**Calculated density and volume per atom for crystals of space group P-6m2 that contain carbon**

This table gives the density and volume per atom of 14 crystals of space group P-6m2 that contain carbon. The values are results of calculations with PBE in the unnamed code. The mean atomic mass depends only on the formula. It is therefore not an outcome of the calculations.

```json
[
  {"crystal": "B2C", "density (g/cm³)": 2.8, "volume per atom (Å³)": 6.6, "mean atomic mass (u)": 11.2},
  {"crystal": "SiC5", "density (g/cm³)": 3.3, "volume per atom (Å³)": 7.3, "mean atomic mass (u)": 14.7},
  {"crystal": "SiHC", "density (g/cm³)": 2.6, "volume per atom (Å³)": 8.8, "mean atomic mass (u)": 13.7},
  {"crystal": "Si2C3", "density (g/cm³)": 3.3, "volume per atom (Å³)": 9.2, "mean atomic mass (u)": 18.4},
  {"crystal": "B3C2", "density (g/cm³)": 2.0, "volume per atom (Å³)": 9.6, "mean atomic mass (u)": 11.3},
  {"crystal": "Si2B2C", "density (g/cm³)": 3.1, "volume per atom (Å³)": 9.7, "mean atomic mass (u)": 18.0},
  {"crystal": "WC4", "density (g/cm³)": 7.5, "volume per atom (Å³)": 10.2, "mean atomic mass (u)": 46.4},
  {"crystal": "WC", "density (g/cm³)": 15.4, "volume per atom (Å³)": 10.5, "mean atomic mass (u)": 97.9},
  {"crystal": "B2C3", "density (g/cm³)": 1.6, "volume per atom (Å³)": 12.0, "mean atomic mass (u)": 11.5},
  {"crystal": "Ti2C5", "density (g/cm³)": 2.9, "volume per atom (Å³)": 12.9, "mean atomic mass (u)": 22.3},
  {"crystal": "Nb3C2", "density (g/cm³)": 7.5, "volume per atom (Å³)": 13.3, "mean atomic mass (u)": 60.5},
  {"crystal": "KCdCO3F", "density (g/cm³)": 3.7, "volume per atom (Å³)": 14.6, "mean atomic mass (u)": 32.9},
  {"crystal": "ZrHf2C3", "density (g/cm³)": 8.6, "volume per atom (Å³)": 15.6, "mean atomic mass (u)": 80.7},
  {"crystal": "Ba2TaC2", "density (g/cm³)": 6.8, "volume per atom (Å³)": 23.3, "mean atomic mass (u)": 95.9}
]
```

- The mean atomic mass and the volume per atom tend to rise together. Where the mean atomic mass is higher, the volume per atom is mostly larger too.
- Compare Si2C3 and B2C3. The mean atomic mass of Si2C3 is higher, at 18.4 u against 11.5 u. Yet its volume per atom is smaller: 9.2 Å³ against 12.0 Å³.
- WC is a further exception. Its mean atomic mass is higher than that of KCdCO3F, 97.9 u against 32.9 u. Yet its volume per atom is smaller, 10.5 Å³ against 14.6 Å³.